# Crystals that contain lead: minimum direct gaps

For this table we took 11 crystals that contain lead and ran BLYP calculations in SIESTA 5.4.2 to get their minimum direct gaps. The structures we used had already been relaxed with PBE, a different method from the one used here. The mean atomic mass in the table was not a calculated result. It followed directly from the formula.

```
crystal	structure	mean atomic mass (u)	minimum direct gap (eV)
Pb4TeSeS2	R3m	137	0.72
Pb6SeS5	P2/m	124	0.61
Sn2Pb3Se3S2	R-3m	116	0.28
CdPbSeS	R3m	108	1.32
ScPb2BiO6	Fm-3m	76	1.62
HfPb3F10	Pmmm	71	3.54
PbTiO3	I4/mcm	61	1.69
Ba4Zr5PbO15	Cmmm	58	3.35
SrZr2PbO6	P4/mmm	57	3.08
BaTi2PbO6	Pmm2	54	2.70
Al2SnPbO6	R3	48	2.23
```

As a tendency rather than a strict rule, the crystals with the larger minimum direct gaps had the lower mean atomic masses. Take HfPb3F10 and Al2SnPbO6. HfPb3F10 had a larger minimum direct gap (3.54 eV vs. 2.23 eV) but a higher mean atomic mass (71 u vs. 48 u), which went against the trend. Likewise, when we put Pb4TeSeS2 next to Sn2Pb3Se3S2, Pb4TeSeS2 had the larger minimum direct gap at 0.72 eV compared with 0.28 eV, but for mean atomic mass it was the other way round from what the trend suggested, with 137 u for Pb4TeSeS2 being higher than 116 u for Sn2Pb3Se3S2.